# Results for crystals of space group C2/c that contain oxygen: formation energy, density and volume per atom

For 12 crystals of space group C2/c that contain oxygen, the following table gives the formation energy, density and volume per atom as calculated with MACE-MPA-0+D3(BJ) in MACE 0.3.16. The column for mean atomic mass comes from the formula alone and not from the calculations.

```
crystal	mean atomic mass (u)	formation energy (eV/atom)	density (g/cm³)	volume per atom (Å³)
SI2O6	42	-1.028	4.224	16.7
AuAsO4	56	-0.857	5.889	15.8
BaSrZrHfO6	59	-3.544	6.799	14.4
LaTaO4	64	-3.478	7.712	13.8
CaGa4O7	36	-2.305	4.333	13.8
La2SO6	45	-3.025	5.494	13.6
YNbO4	41	-3.315	5.402	12.6
Nb2O5	38	-2.710	5.062	12.5
LiNbO3	30	-2.615	4.064	12.1
Li2TaNbO6	38	-2.720	5.329	12.0
ScTaO4	48	-3.360	7.227	11.1
MgSiO3	20	-3.042	3.064	10.9
```

The density and the mean atomic mass largely go together: a higher density usually comes with a higher mean atomic mass. The tendency does not hold for Li2TaNbO6 and SI2O6. With 5.329 g/cm³ against 4.224 g/cm³, Li2TaNbO6 has the higher density, yet its mean atomic mass is lower: 38 u against 42 u.

Heavier atoms alone would make SI2O6 denser than Li2TaNbO6. The larger room they take up, 16.7 Å³ per atom compared with 12.0 Å³, reverses this and makes SI2O6 the less dense of the two. For the crystals that contain tantalum, 3 in number, the mean density is 6.756 g/cm³, while the remaining crystals average 4.926 g/cm³. The density ranges from 3.064 g/cm³ for MgSiO3 to 7.712 g/cm³ for LaTaO4.